The table lists electronic permittivity, lattice parameter a and birefringence for 6 crystals with the rutile structure, calculated with LDA in VASP.

```
crystal  electronic relative permittivity   a (Å)  birefringence, extraordinary less ordinary index
TiO2                                 8.03  4.5545                                            0.2413
ZrO2                                 5.15  4.8195                                            0.1375
HfO2                                 4.76  4.7767                                            0.1339
SiO2                                 3.42  4.1626                                            0.0485
MgF2                                 2.01  4.5488                                            0.0116
MgC2                                 4.30  3.8879                                           −0.1710
```

The data show a tendency for a higher birefringence to go with a larger lattice parameter a. The tendency does not hold for TiO2 compared with ZrO2. Although the birefringence of TiO2 is higher (0.2413 against 0.1375), its lattice parameter a, 4.5545 Å, is smaller than the 4.8195 Å of ZrO2.